Calculated net spin moments per atom of crystals of space group P4/mmm

Using VASP with PBE, I obtained net spin moments per atom for 9 crystals of space group P4/mmm. These are listed in the table. The geometries had been relaxed with PBEsol before I ran these calculations. The mean atomic mass is not a result of the calculations. It follows directly from the formula.

```
crystal	mean atomic mass (u)	net moment per atom (μB)
Mn3BN3	31.09	1.184
Sr4Fe3MoO12	40.30	0.518
Mn2FeNi	56.10	1.863
MnFeCo2	57.16	2.223
FeCu3	61.62	0.000
Mn3Zn4Mo	65.29	1.153
AlNi6Au	72.01	0.230
FeCo6Pt	75.57	1.601
Co2Ni5Pt	75.80	0.884
```

Of all the crystals, MnFeCo2 has the largest net spin moment per atom, at 2.223 μB, and FeCu3 has the smallest, at 0.000 μB. No clear connection between the mean atomic mass and the net spin moment per atom shows up in these results. Averaged over the 4 crystals that contain manganese, the net spin moment per atom is 1.606 μB, against 0.647 μB for the remaining ones.